### Properties of oxygen vacancies in crystals that contain oxygen: density of states near the Fermi level and defect formation energy

In the following table, 10 oxygen vacancies in crystals that contain oxygen are compared by their density of states near the Fermi level and defect formation energy, as calculated with PBE in Quantum ESPRESSO.

| crystal | crystal structure | defect | DOS within 0.4 eV of the Fermi level (states/eV per atom) | defect formation energy (eV) |
|---|---|---|---|---|
| Ir2RuWO8 | Cmmm | O vacancy (next to 1 Ir, 1 Ru and 1 W), cell of 23 atoms | 0.352 | 3.346 |
| Ti2O | CdI2 type | O vacancy, cell of 26 atoms | 0.533 | 5.269 |
| Ba2LaCu3O7 | Pmmm | O vacancy (site 4 of 4), cell of 25 atoms | 0.280 | 2.020 |
| Zr3O | P6_322 | O vacancy, cell of 23 atoms | 0.756 | 5.598 |
| TiVO4 | Cmmm | O vacancy (next to 1 Ti and 2 V), cell of 23 atoms | 0.394 | 3.123 |
| TiRuO4 | P-42_1m | O vacancy (next to 2 Ru and 1 Ti), cell of 23 atoms | 0.508 | 3.602 |
| V2O3 | R-3c | O vacancy, cell of 39 atoms | 0.866 | 1.300 |
| KIr4O8 | I4/m | O vacancy (site 2 of 2), cell of 25 atoms | 0.528 | 2.617 |
| ReWO6 | P4/mmm | O vacancy (next to 2 W), cell of 31 atoms | 0.267 | 3.832 |
| Ba2NbSnO6 | P4/mmm | O vacancy (next to 2 Sn), cell of 29 atoms | 0.072 | 2.769 |

Values of the defect formation energy extend from 5.598 eV in the case of the O vacancy in Zr3O to 1.300 eV in the case of the O vacancy in V2O3. Within this set, the density of states near the Fermi level does not follow the defect formation energy in any recognizable way.